Below are Fermi velocity and maximum atomic spin moment for 16 crystals that contain iron. They come from calculations with r2SCAN+rVV10, carried out in VASP 6.6.1.

| crystal | mean Fermi velocity (×10⁵ m/s) | max. spin moment of an atom (μB) |
|---|---|---|
| FeNi (P4/mmm) | 5.367 | 2.90 |
| MnFePt2 (I-4m2) | 4.657 | 3.93 |
| MnFePd2 (I-4m2) | 4.634 | 4.01 |
| MnFe3 (Cu3Au type) | 4.189 | 3.57 |
| FeCoNi2 (Heusler) | 3.919 | 3.07 |
| FePd2Pt (Pmmm) | 3.883 | 3.40 |
| MnFeSe2 (P-4m2) | 3.631 | 2.80 |
| FeNi2Pt (Pmmm) | 3.531 | 3.16 |
| FeCo2Ni (C2/m) | 3.491 | 2.88 |
| FeNi3 (R-3m) | 3.427 | 2.84 |
| FeO (rock salt) | 3.279 | 3.68 |
| FeNi (CsCl type) | 3.182 | 3.07 |
| FeRu (CsCl type) | 3.147 | 3.12 |
| FeNiSe2 (P-4m2) | 2.912 | 3.19 |
| FeS (rock salt) | 2.176 | 3.61 |
| FeBr2 (CdI2 type) | 1.539 | 3.58 |

The Fermi velocity is highest for FeNi (P4/mmm), with 5.367 ×10⁵ m/s, and lowest for FeBr2, with 1.539 ×10⁵ m/s. There is no clear link between maximum atomic spin moment and Fermi velocity in this set. Taking the 4 crystals that contain manganese separately, their mean Fermi velocity comes to 4.278 ×10⁵ m/s, while the others average 3.321 ×10⁵ m/s.